The table lists the maximum atomic spin moment and maximum gap near the Fermi level of 12 point defects in crystals that contain oxygen, calculated with PBEsol in VASP.

```
crystal     crystal structure                                      defect  max. spin moment of an atom (μB)  max. gap near the Fermi level (eV)
MgZn3O4                    Cm                  Mn-doped, cell of 48 atoms                               4.3                                 0.6
Al3GaO6                    R3                   W-doped, cell of 40 atoms                               2.2                                 3.6
ZnCoO3                    R-3                  Mg-doped, cell of 40 atoms                               0.7                                 0.5
Al2O3                    C2/m                                     5.56% N                               0.5                                 2.9
AlGaO3                    R3m  Al vacancy (6-fold site), cell of 39 atoms                               0.4                                 2.3
Ba4Ta2O9               P6_3/m  Ba vacancy (site 2 of 3), cell of 29 atoms                               0.3                                 3.9
CaAl2O4                P2_1/m                  Hg-doped, cell of 56 atoms                               0.2                                 3.2
Li2SiO3                Cmc2_1                  In-doped, cell of 36 atoms                               0.2                                 3.9
GaInO3                   C2/m                                      25% Zn                               0.2                                 1.5
LaAlO3                   Cmcm                  Zn-doped, cell of 30 atoms                               0.2                                 3.9
Li3TaO4                 I-43m                Li vacancy, cell of 31 atoms                               0.1                                 4.2
Li3AlGa2O6               C2/m  Li vacancy (site 2 of 2), cell of 35 atoms                               0.1                                 4.4
```

Where the maximum atomic spin moment is larger, the maximum gap near the Fermi level is usually smaller. W-doped Al3GaO6 has a larger maximum atomic spin moment than GaInO3 with 25% Zn, 2.2 μB against 0.2 μB, but a larger maximum gap near the Fermi level, 3.6 eV against 1.5 eV. This runs against the trend. Splitting the table into the 3 crystals that contain lithium and the rest gives mean maximum gaps near the Fermi level of 4.2 eV and 2.5 eV. In the table, Mg-doped ZnCoO3 has the smallest maximum gap near the Fermi level, 0.5 eV, and the Li vacancy in Li3AlGa2O6 the largest, 4.4 eV.